**The maximum atomic spin moment, defect formation energy and gap between filled and empty levels of point defects in crystals that contain boron**

The following table holds results for 16 point defects in crystals that contain boron, namely their maximum atomic spin moment, defect formation energy and gap between filled and empty levels. These were computed with PBE in Quantum ESPRESSO.

```json
[
  {"crystal": "Al5BP6", "crystal structure": "Cm", "defect": "H interstitial, cell of 37 atoms", "max. spin moment of an atom (μB)": 0.22, "defect formation energy (eV)": 0.232, "gap between filled and empty levels (eV)": 0.3},
  {"crystal": "B3PN2", "crystal structure": "Cm", "defect": "P vacancy (site 2 of 2), cell of 35 atoms", "max. spin moment of an atom (μB)": 0.09, "defect formation energy (eV)": 2.127, "gap between filled and empty levels (eV)": 0.2},
  {"crystal": "Al2Ga2BP5", "crystal structure": "R3m", "defect": "P vacancy (next to 3 B and 1 Ga), cell of 29 atoms", "max. spin moment of an atom (μB)": 0.12, "defect formation energy (eV)": 2.388, "gap between filled and empty levels (eV)": 0.0},
  {"crystal": "AlBAs2", "crystal structure": "P-4m2", "defect": "As vacancy, cell of 31 atoms", "max. spin moment of an atom (μB)": 0.15, "defect formation energy (eV)": 2.451, "gap between filled and empty levels (eV)": 0.0},
  {"crystal": "AlB2N3", "crystal structure": "Cm", "defect": "N vacancy (next to 1 B), cell of 29 atoms", "max. spin moment of an atom (μB)": 0.06, "defect formation energy (eV)": 4.242, "gap between filled and empty levels (eV)": 0.4},
  {"crystal": "AlBN2", "crystal structure": "R3m", "defect": "N vacancy (next to 1 B), cell of 27 atoms", "max. spin moment of an atom (μB)": 0.16, "defect formation energy (eV)": 4.260, "gap between filled and empty levels (eV)": 0.1},
  {"crystal": "B2SbAs", "crystal structure": "P-4m2", "defect": "Sb vacancy, cell of 31 atoms", "max. spin moment of an atom (μB)": 0.15, "defect formation energy (eV)": 4.797, "gap between filled and empty levels (eV)": 0.0},
  {"crystal": "B4P3N", "crystal structure": "Pmm2", "defect": "P vacancy (site 2 of 2), cell of 31 atoms", "max. spin moment of an atom (μB)": 0.09, "defect formation energy (eV)": 4.810, "gap between filled and empty levels (eV)": 0.0},
  {"crystal": "GaB5As6", "crystal structure": "Cm", "defect": "As vacancy (site 4 of 6), cell of 35 atoms", "max. spin moment of an atom (μB)": 0.23, "defect formation energy (eV)": 4.859, "gap between filled and empty levels (eV)": 0.0},
  {"crystal": "AlB4P5", "crystal structure": "Cm", "defect": "P vacancy (site 4 of 5), cell of 29 atoms", "max. spin moment of an atom (μB)": 0.14, "defect formation energy (eV)": 4.971, "gap between filled and empty levels (eV)": 0.0},
  {"crystal": "BaCuB2O5", "crystal structure": "C2", "defect": "O vacancy (site 1 of 3), cell of 26 atoms", "max. spin moment of an atom (μB)": 0.59, "defect formation energy (eV)": 5.341, "gap between filled and empty levels (eV)": 0.5},
  {"crystal": "Al2GaBN4", "crystal structure": "Aem2", "defect": "Ga vacancy, cell of 31 atoms", "max. spin moment of an atom (μB)": 0.40, "defect formation energy (eV)": 5.880, "gap between filled and empty levels (eV)": 0.3},
  {"crystal": "RbBe2BO3F2", "crystal structure": "R32", "defect": "Be vacancy, cell of 35 atoms", "max. spin moment of an atom (μB)": 0.32, "defect formation energy (eV)": 10.079, "gap between filled and empty levels (eV)": 0.1},
  {"crystal": "GaBO3", "crystal structure": "R-3c", "defect": "B vacancy, cell of 39 atoms", "max. spin moment of an atom (μB)": 0.76, "defect formation energy (eV)": 10.272, "gap between filled and empty levels (eV)": 0.2},
  {"crystal": "CsBe2BO3F2", "crystal structure": "R32", "defect": "B vacancy, cell of 35 atoms", "max. spin moment of an atom (μB)": 0.65, "defect formation energy (eV)": 11.406, "gap between filled and empty levels (eV)": 0.0},
  {"crystal": "KBe2BO3F2", "crystal structure": "R32", "defect": "B vacancy, cell of 35 atoms", "max. spin moment of an atom (μB)": 0.66, "defect formation energy (eV)": 11.421, "gap between filled and empty levels (eV)": 0.0}
]
```

Looking at the maximum atomic spin moment column, the B vacancy in GaBO3 comes out on top with 0.76 μB and the N vacancy in AlB2N3 at the bottom with 0.06 μB. Across most of the table, the crystals with a larger maximum atomic spin moment are also the ones with a higher defect formation energy.

This does not hold for the H interstitial in Al5BP6 and the P vacancy in B4P3N. Although the H interstitial in Al5BP6 has the larger maximum atomic spin moment of the two (0.22 μB against 0.09 μB), its defect formation energy is lower, at 0.232 eV against 4.810 eV. If only the 5 crystals that contain oxygen are considered, the mean maximum atomic spin moment is 0.60 μB. The remaining crystals give a mean of 0.16 μB.

The defects are neutral, and their energies are for atoms exchanged with the pure elements.